Calculations with GPAW at the PBE level furnish the volume per atom and density of the 13 crystals that contain silver collected in the following table. The mean atomic mass is not a result of the calculations but follows directly from the chemical formula.

<table>
<tr><th>crystal</th><th>volume per atom (Å³)</th><th>density (g/cm³)</th><th>mean atomic mass (u)</th></tr>
<tr><td>KAg (P4/mmm)</td><td>34.7</td><td>3.5</td><td>73</td></tr>
<tr><td>RbAgBr2 (P-3m1)</td><td>32.5</td><td>4.5</td><td>88</td></tr>
<tr><td>K2Na3Ag3Se4 (Cm)</td><td>28.9</td><td>3.8</td><td>66</td></tr>
<tr><td>KNbAg2S4 (I-42m)</td><td>26.0</td><td>3.8</td><td>59</td></tr>
<tr><td>CuAg3Cl4 (P-43m)</td><td>25.6</td><td>4.3</td><td>66</td></tr>
<tr><td>Mg3Ag (Immm)</td><td>20.4</td><td>3.7</td><td>45</td></tr>
<tr><td>Ag2Ru (antifluorite)</td><td>20.1</td><td>8.7</td><td>106</td></tr>
<tr><td>CoAg2Bi (Heusler)</td><td>19.4</td><td>10.4</td><td>121</td></tr>
<tr><td>Ag3Sn (Pmmn)</td><td>19.4</td><td>9.5</td><td>111</td></tr>
<tr><td>Li2AgSn (Heusler)</td><td>17.5</td><td>5.7</td><td>60</td></tr>
<tr><td>MnInNiAg (P4mm)</td><td>16.1</td><td>8.7</td><td>84</td></tr>
<tr><td>Ag2B (rutile)</td><td>15.8</td><td>8.0</td><td>76</td></tr>
<tr><td>AlCu7Ag8 (P3m1)</td><td>15.3</td><td>9.0</td><td>83</td></tr>
</table>

Of the crystals in the table, KAg has the largest volume per atom, at 34.7 Å³, and AlCu7Ag8 the smallest, at 15.3 Å³. A larger volume per atom tends to go with a lower density in this table. The tendency does not hold for RbAgBr2 and Mg3Ag. Although the volume per atom of RbAgBr2 is larger (32.5 Å³ as against 20.4 Å³), its density of 4.5 g/cm³ is higher than the 3.7 g/cm³ of Mg3Ag. The greater density of RbAgBr2 comes about despite its larger volume per atom, because its atoms are heavier on average, at 88 u compared with 45 u for Mg3Ag. A similar departure is seen for CoAg2Bi relative to Ag2B: with a volume per atom of 19.4 Å³ against 15.8 Å³, CoAg2Bi has the larger value, and yet its density is higher, 10.4 g/cm³ compared with 8.0 g/cm³ for Ag2B. CoAg2Bi has the larger volume per atom, yet it is the denser of the two. The explanation lies in its heavier atoms: the mean atomic mass is 121 u for CoAg2Bi, against 76 u for Ag2B. A similar volume per atom does not guarantee a similar density: Mg3Ag (20.4 Å³) and Ag2Ru (20.1 Å³) have densities of 3.7 g/cm³ and 8.7 g/cm³ respectively. Averaged over the 3 crystals that contain potassium, the volume per atom is 29.9 Å³, compared with 20.2 Å³ for the others.